**Crystals that contain sulfur: band gaps**

For 17 crystals that contain sulfur, band gaps were calculated with HSE06@PBE, using GPAW. The results are collected below. The crystal structures had been relaxed with PBEsol before these calculations. The mean atomic masses were not computed but derived from the formulas.

\begin{tabular}{lrr}
\hline
crystal & mean atomic mass (u) & band gap (eV) \\
\hline
Pb5Se3S2 (C2/m) & 134 & 0.58 \\
Pb5TeS4 (I4/m) & 129 & 0.55 \\
NbTl3Se2S2 (Fmm2) & 116 & 2.39 \\
Cd4Te2SeS (Cm) & 102 & 0.83 \\
BiSbS3 (C2) & 85 & 1.34 \\
ZrHfS4 (Cmmm) & 66 & 1.23 \\
LiAg3S2 (Ibam) & 66 & 2.38 \\
ZnIn2S4 (I-4) & 60 & 2.57 \\
Cs2HgS2O6 (R-3m) & 57 & 3.21 \\
KInS2 (R-3m) & 55 & 2.94 \\
LuAlGa2S6 (R3) & 53 & 2.12 \\
MgZnSeS (R3m) & 50 & 2.98 \\
Ca3SeS2 (P-6m2) & 44 & 2.93 \\
Ba2MgSO6 (Fm-3m) & 43 & 3.42 \\
AlGaS3 (R32) & 39 & 2.24 \\
Al4SeS3 (Pm) & 35 & 2.50 \\
CaMgS2 (R-3m) & 32 & 3.90 \\
\hline
\end{tabular}

A higher mean atomic mass tends to come with a smaller band gap. The trend does not always hold. Cs2HgS2O6 has a higher mean atomic mass than AlGaS3 (57 u against 39 u), yet its band gap is larger: 3.21 eV compared with 2.24 eV. CaMgS2 and Pb5TeS4 mark the two ends of the range in band gap, with 3.90 eV and 0.55 eV. A mean band gap of 3.43 eV holds for the 3 crystals that contain magnesium. The rest average 1.99 eV. The calculations say nothing about whether all of these crystals can be prepared. A number of them are purely hypothetical so far.